**The longitudinal speed of sound and mean nearest-neighbour distance of some crystals that contain oxygen**

This table covers 7 crystals that contain oxygen. For each one it gives the longitudinal speed of sound and mean nearest-neighbour distance. We calculated these with MACE-MPA-0, using MACE.

```
crystal,longitudinal speed of sound (km/s),mean nearest-neighbour distance (Å)
Nb2RuWO8 (P-1),6.6,2.0517
Li2ZrMoO6 (R3),6.3,1.9686
KLaHf2O6 (Fm-3m),6.2,2.2323
SnO2 (Pbca),6.2,2.0697
BiAsO4 (Cmmm),5.8,1.9467
La2SiGeO7 (Cm),5.5,1.8246
Li2VBiO6 (R3),4.6,1.9455
```

In most cases, a higher longitudinal speed of sound goes with a larger mean nearest-neighbour distance. There may be exceptions. An exception is Nb2RuWO8. Its longitudinal speed of sound is higher than that of KLaHf2O6, at 6.6 km/s against 6.2 km/s. Its mean nearest-neighbour distance is smaller, though, at 2.0517 Å against 2.2323 Å. The longitudinal speed of sound is highest for Nb2RuWO8, at 6.6 km/s. It is lowest for Li2VBiO6, at 4.6 km/s.